Below are 11 crystals of space group I4/mmm that contain tin with their formation energy and volume per atom, each calculated in CP2K 2026.2 using LDA.

```
crystal        formation energy (eV/atom)  volume per atom (Å³)
Sn4Pb4TeSe3S4                     -0.4529                 25.73
Si2Sn                              0.4131                 18.76
Sn3SeS2                           -0.4390                 23.99
Sn4PbS5                           -0.5067                 23.39
Sn3Te2S                           -0.2667                 28.15
Sn2CS2                             0.5331                 17.34
SnPb2SeS2                         -0.5371                 24.80
Sn5S4O                            -0.5067                 21.58
Sn4Pb4Te3SeS4                     -0.3790                 27.09
Ge2Sn                              0.2848                 20.57
Zn2Sn3O5                          -1.1570                 14.87
```

At the top in formation energy stands Sn2CS2 with 0.5331 eV/atom, at the bottom Zn2Sn3O5 with -1.1570 eV/atom. The volume per atom and the formation energy show no clear relation here.